# Crystals of three elements: calculated maximum zone-centre phonon frequency without LO shift, volume per atom and minimum optical phonon frequency

Listed below are 19 crystals of three elements with their maximum zone-centre phonon frequency without LO shift, volume per atom and minimum optical phonon frequency, all calculated with rVV10 using the unnamed plane-wave code.

| crystal | max. phonon at Γ, no LO shift (cm⁻¹) | volume per atom (Å³) | min. optical phonon at Γ (cm⁻¹) |
|---|---|---|---|
| CaSnO2 (P4mm) | 447.82 | 18.00 | 155.7 |
| TiSeS (P3m1) | 337.85 | 21.07 | 115.1 |
| SnBr2F2 (Cmmm) | 397.42 | 28.19 | 50.1 |
| CdSnS2 (P4/mmm) | 178.75 | 23.24 | 48.8 |
| Ge7SnS8 (Cm) | 304.79 | 22.71 | 39.1 |
| Bi4TeSe5 (Cm) | 162.67 | 31.43 | 37.3 |
| Ge7SnO8 (Cm) | 631.07 | 17.10 | 33.2 |
| PdSeS (Pca2_1) | 346.89 | 21.34 | 27.1 |
| TiAlI6 (R3) | 257.07 | 35.78 | 22.9 |
| Hf3TiTe8 (R-3m) | 199.96 | 31.39 | 19.8 |
| H9C14I (Pnma) | 3114.74 | 11.04 | 19.3 |
| TiMo3Se8 (P-6m2) | 322.83 | 21.66 | 15.2 |
| TiPBr (P-6m2) | 420.12 | 23.49 | 11.8 |
| Zr2Te3Se (P3m1) | 219.16 | 30.32 | 10.5 |
| IrOsTe4 (P2/m) | 159.53 | 26.06 | −54.5 |
| Ga2Te2Se (R-3m) | 159.87 | 26.35 | −86.8 |
| PaRbF6 (Cmme) | 539.83 | 19.13 | −90.2 |
| Sc2Ge2O5 (P-3m1) | 517.39 | 13.33 | −149.9 |
| B3SbN2 (P6_3/mmc) | 1207.64 | 14.39 | −461.2 |

Among these crystals, the volume per atom is largest for TiAlI6 (35.78 Å³) and smallest for H9C14I (11.04 Å³). As a tendency, the maximum zone-centre phonon frequency without LO shift and the volume per atom move in opposite directions. TiAlI6 and IrOsTe4 are one exception to this tendency: TiAlI6 has the higher maximum zone-centre phonon frequency without LO shift (257.07 cm⁻¹ against 159.53 cm⁻¹), yet its volume per atom is larger (35.78 Å³ against 26.06 Å³). Another exception concerns SnBr2F2 and CdSnS2. The maximum zone-centre phonon frequency without LO shift of SnBr2F2 is higher (397.42 cm⁻¹ against 178.75 cm⁻¹), but its volume per atom is larger (28.19 Å³ against 23.24 Å³ for CdSnS2). Crystals that contain tellurium, 5 in number, have a mean volume per atom of 29.11 Å³, while the rest average 20.75 Å³. In the table of phonon frequencies, imaginary modes are listed as negative numbers. Such modes indicate that the structure is unstable in the given form.